Computed mean nearest-neighbour distance, effective hole mass and band gap of crystals that contain aluminium

For 6 crystals that contain aluminium, mean nearest-neighbour distance, effective hole mass and band gap were computed with LDA, using VASP, and are collected below. The column for mean atomic mass is fixed by each formula and was not calculated.

```
crystal      structure  mean nearest-neighbour distance (Å)  mean atomic mass (u)  hole mass (mₑ)  band gap (eV)
Al5InN6         P4/mmm                               1.9832                  27.8           0.439          2.246
Al7GaAs8            Pm                               2.4412                  53.6           0.212          1.303
AlSb          wurtzite                               2.6513                  74.4           0.214          0.974
AlInS3        P6_3/mmc                               2.3995                  47.6           0.767          1.169
Al2TeSe            R3m                               2.5370                  65.1           0.290          0.826
Al2Ga2InAs5       Imm2                               2.4575                  68.3           0.129          0.704
```

Crystals with a larger band gap tend to have a lower mean atomic mass, though not in every case. Not every pair follows the tendency. The band gap of Al7GaAs8 is larger than that of AlInS3 (1.303 eV versus 1.169 eV), while its mean atomic mass of 53.6 u is higher than the 47.6 u of AlInS3. The largest band gap in the table belongs to Al5InN6 (2.246 eV), the smallest band gap to Al2Ga2InAs5 (0.704 eV).